Data set of films with (11-20) faces with density of states near the Fermi level and work function

With PBEsol in VASP, the density of states near the Fermi level and work function were calculated for 9 films with (11-20) faces. The table collects the results.

| crystal | crystal structure | film | DOS within 0.2 eV of the Fermi level (states/eV per atom) | work function (eV) |
|---|---|---|---|---|
| CaGe2(11-20) | P6_3mc | 4.0 Å | 0.3 | 3.362 |
| NiS(11-20) | R3m | 18.8 Å | 0.4 | 5.253 |
| PdPtTe2(11-20) | R3m | 6.0 Å | 0.5 | 4.855 |
| Ca2N(11-20) | R-3m | 5.3 Å | 0.6 | 2.429 |
| CoCu2Ag(11-20) | P3m1 | 6.5 Å | 0.7 | 4.466 |
| TiNbC(11-20) | P3m1 | 6.1 Å | 0.9 | 3.352 |
| FeCo2(11-20) | P-6m2 | 6.1 Å | 1.0 | 4.429 |
| AuPt(11-20) | R-3m | 8.4 Å | 1.0 | 5.288 |
| CoRu(11-20) | R-3m | 9.0 Å | 1.5 | 4.497 |

At the top end of the density of states near the Fermi level range stands CoRu(11-20) with 1.5 states/eV per atom. The bottom end is CaGe2(11-20) with 0.3 states/eV per atom. Knowing the work function of a crystal here says little about its density of states near the Fermi level.